**Calculated net spin moment per atom, density of states near the Fermi level and degree of spin polarisation near the Fermi level of crystals that contain platinum**

The table lists the net spin moment per atom, density of states near the Fermi level and degree of spin polarisation near the Fermi level of 15 crystals that contain platinum, calculated with LDA in the unnamed plane-wave code.

```
crystal      structure  net moment per atom (μB)  DOS within 0.2 eV of the Fermi level (states/eV per atom)  degree of spin polarisation (%)
Mn4Co3Pt        P4/mmm                      2.04                                                       1.01                             41.0
FePt         CsCl type                      1.65                                                       1.48                             80.2
VPt3        Cu3Au type                      0.31                                                       1.06                             72.7
CoNiPt2Si2        R-3m                      0.30                                                       0.77                             55.9
NiAu2Pt          P-6m2                      0.07                                                       0.99                             44.4
Fe2NiPt           Cmmm                      1.53                                                       0.70                             24.1
FePt3       Cu3Au type                      0.98                                                       1.25                             45.2
Co5Pd2Pt          P3m1                      1.10                                                       0.94                             42.5
FeNiPt2Si2        R-3m                      0.51                                                       0.57                             39.8
MnPt3       Cu3Au type                      1.03                                                       0.89                             38.5
FeNiPt2         P4/mmm                      1.12                                                       0.98                             52.3
CoPt              R-3m                      1.04                                                       1.05                             60.9
Fe5Co4Pt        P4/mmm                      2.01                                                       0.86                             55.2
MnPtGe        P6_3/mmc                      1.03                                                       0.69                             18.3
CrPt3       Cu3Au type                      0.64                                                       1.13                             59.9
```

The density of states near the Fermi level is highest for FePt, at 1.48 states/eV per atom, and lowest for FeNiPt2Si2, at 0.57 states/eV per atom. On the whole, the degree of spin polarisation near the Fermi level tends to be higher where the density of states near the Fermi level is higher.

The tendency does not hold for Mn4Co3Pt and CoNiPt2Si2. Although Mn4Co3Pt has a higher density of states near the Fermi level (1.01 states/eV per atom, against 0.77 states/eV per atom for CoNiPt2Si2), its degree of spin polarisation near the Fermi level of 41.0 % is lower than the 55.9 % of CoNiPt2Si2. Among the 5 crystals that contain nickel, the density of states near the Fermi level averages 0.80 states/eV per atom. Among the remaining crystals it averages 1.04 states/eV per atom.